# Table: surface energy and mean nearest-neighbour distance for films with (10-10) faces that contain silver

For 8 films with (10-10) faces that contain silver I calculated the surface energy and mean nearest-neighbour distance with EAM, using LAMMPS 22 Jul 2025, and the following table sets out the results.

```
crystal         crystal structure   film  surface energy (J/m²)  mean nearest-neighbour distance (Å)
CoAg(10-10)                  R-3m  6.2 Å                   1.20                               2.5406
AlAg(10-10)                  R-3m  6.7 Å                   1.10                               2.7727
Ag2Au7(10-10)               P-31m  8.6 Å                   1.07                               2.7483
Ag2Pd7(10-10)               P-31m  8.3 Å                   1.53                               2.6875
AgAu(10-10)                  R-3m  5.1 Å                   1.05                               2.7199
Ag(10-10)                P6_3/mmc  7.6 Å                   0.65                               2.8569
Cu2Ag(10-10)                P-3m1  7.0 Å                   1.14                               2.5431
NiCu2Ag(10-10)              P-3m1  9.2 Å                   1.17                               2.5355
```

If I compare two crystals from the table, the one with the higher surface energy more often than not has the smaller mean nearest-neighbour distance. Compare AlAg(10-10) and AgAu(10-10). The surface energy is 1.10 J/m² for AlAg(10-10) and 1.05 J/m² for AgAu(10-10), the mean nearest-neighbour distance 2.7727 Å and 2.7199 Å. Here the crystal with the higher surface energy has the larger mean nearest-neighbour distance, contrary to the trend. Another exception I want to point out is Ag2Pd7(10-10) against NiCu2Ag(10-10): Ag2Pd7(10-10) has the higher surface energy (1.53 J/m² versus 1.17 J/m²), but its mean nearest-neighbour distance of 2.6875 Å is larger than the 2.5355 Å of NiCu2Ag(10-10).